For each of 11 point defects in crystals that contain mercury, the table gives the density of states near the Fermi level and defect formation energy as calculated with PBEsol in VASP 6.6.1.

| crystal | crystal structure | defect | DOS within 0.4 eV of the Fermi level (states/eV per atom) | defect formation energy (eV) |
|---|---|---|---|---|
| Y3Hf3CoHg2 | Amm2 | Co-on-Hg antisite, cell of 27 atoms | 1.2 | 0.69 |
| Hg | P6/mmm | Hg vacancy (11-fold site), cell of 26 atoms | 0.3 | 0.17 |
| HgRu2Si | P4/mmm | Ru vacancy, cell of 31 atoms | 0.8 | 0.68 |
| LaTlHg2 | Heusler | La-on-Hg antisite, cell of 32 atoms | 0.5 | 0.92 |
| Zr3Hg | Pm-3n | Zr-on-Hg antisite, cell of 32 atoms | 1.0 | 2.00 |
| YHg | CsCl type | Y vacancy, cell of 31 atoms | 0.9 | 1.81 |
| Al4FeHgS8 | F-43m | S vacancy (next to 3 Al and 1 Hg), cell of 27 atoms | 0.2 | 1.45 |
| Ti4HgPbC2 | P-6m2 | Hg-on-Pb antisite, cell of 32 atoms | 0.5 | −0.38 |
| ZnFe2HgSb4 | P-3m1 | Zn-on-Hg antisite, cell of 48 atoms | 0.8 | −0.15 |
| Ba2CuHgO4 | P4/mmm | O vacancy (5-fold site), cell of 31 atoms | 0.1 | 2.24 |
| Cs2HgGeCl6 | Amm2 | Hg interstitial, cell of 31 atoms | 0.1 | 1.36 |

The values of defect formation energy span the interval between the Hg-on-Pb antisite in Ti4HgPbC2, with −0.38 eV, and the O vacancy in Ba2CuHgO4, with 2.24 eV. No clear pattern links the density of states near the Fermi level to the defect formation energy in these data.

The defects are neutral, and their energies are for atoms exchanged with the pure elements.